# Volume per atom and density for a set of crystals of space group Fmm2

For this exercise I calculated the volume per atom and density of 10 crystals of space group Fmm2 with GFN1-xTB, running tblite, and collected the results in the table below. Only the mean atomic mass is not a calculated result here. The formula determines it.

| crystal | volume per atom (Å³) | density (g/cm³) | mean atomic mass (u) |
|---|---|---|---|
| SiGe4Sn3 | 26.2 | 5.35 | 84 |
| SiGe5Sn2 | 25.7 | 5.08 | 79 |
| Si3Sn | 25.4 | 3.31 | 51 |
| Si4Ge3Sn | 23.8 | 3.92 | 56 |
| Al2In2AsP3 | 23.7 | 3.96 | 56 |
| Al2Ga2SbAs2P | 23.4 | 4.39 | 62 |
| Al3GaAs2P2 | 21.8 | 3.45 | 45 |
| Co2Ni2Si7Sn | 14.4 | 5.30 | 46 |
| InB6N7 | 10.3 | 3.21 | 20 |
| B8PN7 | 9.8 | 2.29 | 13 |

No crystal in the table has a density above that of SiGe4Sn3 (5.35 g/cm³) or below that of B8PN7 (2.29 g/cm³). Crystals with a higher density mostly have a higher mean atomic mass as well. Compare Co2Ni2Si7Sn with Si4Ge3Sn: with density values of 5.30 g/cm³ and 3.92 g/cm³, the density of Co2Ni2Si7Sn is higher. Its mean atomic mass, however, is lower, at 46 u against 56 u. The volume per atom is 23.8 Å³ for Si4Ge3Sn and 14.4 Å³ for Co2Ni2Si7Sn. This is why Si4Ge3Sn is less dense than Co2Ni2Si7Sn despite its heavier atoms: density is mean atomic mass divided by volume per atom. A similar density does not guarantee a similar mean atomic mass. For SiGe4Sn3 I get 5.35 g/cm³ and 84 u, for Co2Ni2Si7Sn 5.30 g/cm³ and 46 u. If I take only the 5 crystals that contain silicon, the mean density is 4.59 g/cm³. Without them it is 3.46 g/cm³.